Table of formation energy, lattice parameter a, density of states near the Fermi level and Fermi velocity for crystals with the Heusler structure

This table holds calculated values for 13 crystals with the Heusler structure. It gives their formation energy, lattice parameter a, density of states near the Fermi level and Fermi velocity. r2SCAN in VASP was used.

<table>
<tr><th>crystal</th><th>formation energy (eV/atom)</th><th>a (Å)</th><th>DOS within 0.2 eV of the Fermi level (states/eV per atom)</th><th>mean Fermi velocity (×10⁵ m/s)</th></tr>
<tr><td>MgAg2Au</td><td>-0.210</td><td>6.537</td><td>0.28</td><td>12.973</td></tr>
<tr><td>MnAg2Sn</td><td>0.077</td><td>6.662</td><td>0.25</td><td>8.844</td></tr>
<tr><td>NiCu2Sn</td><td>0.067</td><td>6.005</td><td>0.40</td><td>7.945</td></tr>
<tr><td>LiIr2Sn</td><td>-0.326</td><td>6.171</td><td>0.24</td><td>10.265</td></tr>
<tr><td>InCuPd2</td><td>-0.416</td><td>6.261</td><td>0.39</td><td>8.523</td></tr>
<tr><td>LiAg2Pb</td><td>-0.120</td><td>6.789</td><td>0.24</td><td>10.871</td></tr>
<tr><td>LuRu2Sn</td><td>-0.431</td><td>6.508</td><td>1.05</td><td>2.851</td></tr>
<tr><td>LiGa2Pt</td><td>-0.657</td><td>6.104</td><td>0.22</td><td>11.106</td></tr>
<tr><td>LiGa2Ni</td><td>-0.390</td><td>5.840</td><td>0.23</td><td>10.392</td></tr>
<tr><td>Al2NiMo</td><td>-0.226</td><td>5.990</td><td>0.79</td><td>4.116</td></tr>
<tr><td>ZrNi2Sn</td><td>-0.513</td><td>6.265</td><td>0.54</td><td>3.868</td></tr>
<tr><td>AlFeCo2</td><td>-0.419</td><td>5.656</td><td>0.27</td><td>6.271</td></tr>
<tr><td>AlFe2W</td><td>-0.031</td><td>5.821</td><td>0.69</td><td>1.979</td></tr>
</table>

The formation energy ranges from -0.657 eV/atom for LiGa2Pt to 0.077 eV/atom for MnAg2Sn. Knowing the lattice parameter a does not help to predict the formation energy in this set. Among the crystals, 3 contain silver. On average, their formation energy is -0.084 eV/atom. The remaining crystals average -0.334 eV/atom. For LiGa2Ni, the lattice parameter a is 5.840 Å and the formation energy is -0.390 eV/atom. For AlFe2W, they are 5.821 Å and -0.031 eV/atom. So the lattice parameter a matches closely, but the formation energy clearly differs.